# Table of density, effective electron mass, effective hole mass and volume per atom, crystals of space group P4/m

For 13 crystals of space group P4/m, the density, effective electron mass, effective hole mass and volume per atom were calculated with PBEsol in VASP 6.6.1. The values are given below.

```
crystal     density (g/cm³)  electron mass (mₑ)  hole mass (mₑ)  volume per atom (Å³)
Sr2ZrTiO6               5.3               0.607             1.2                 12.83
Sr2HfTiO6               6.5               0.643             1.2                 12.69
Sr2ZrPbO6               6.7               0.330             1.2                 14.22
Sr2HfPbO6               7.8               0.346             1.1                 14.06
Sr2ZrSnO6               5.9               0.445             1.1                 13.55
TaNbAg2O6               8.1               0.366             0.7                 11.98
HfSnPb2O6               9.9               0.283             0.5                 13.57
Cs2BaSnI6               4.3               0.256             0.4                 49.79
Cs2ZnSnI6               4.9               0.363             0.3                 40.79
Rb2SnPbCl6              3.6               0.245             0.2                 32.47
Cs2SnPbCl6              4.0               0.235             0.2                 33.74
Cs2SnPbI6               4.9               0.134             0.1                 46.31
Cs2GeSnCl6              3.6               0.140             0.1                 30.98
```

Where the effective hole mass is larger, the density is mostly higher too. Sr2ZrTiO6 and HfSnPb2O6 run against this. Sr2ZrTiO6 has the larger effective hole mass (1.2 mₑ against 0.5 mₑ), but its density, 5.3 g/cm³, is lower than the 9.9 g/cm³ of HfSnPb2O6. Split by whether they contain oxygen, the crystals give mean densities of 7.2 g/cm³ (7 crystals) and 4.2 g/cm³ (the rest). These results do not establish that every crystal listed can be made. Some have been described only on paper.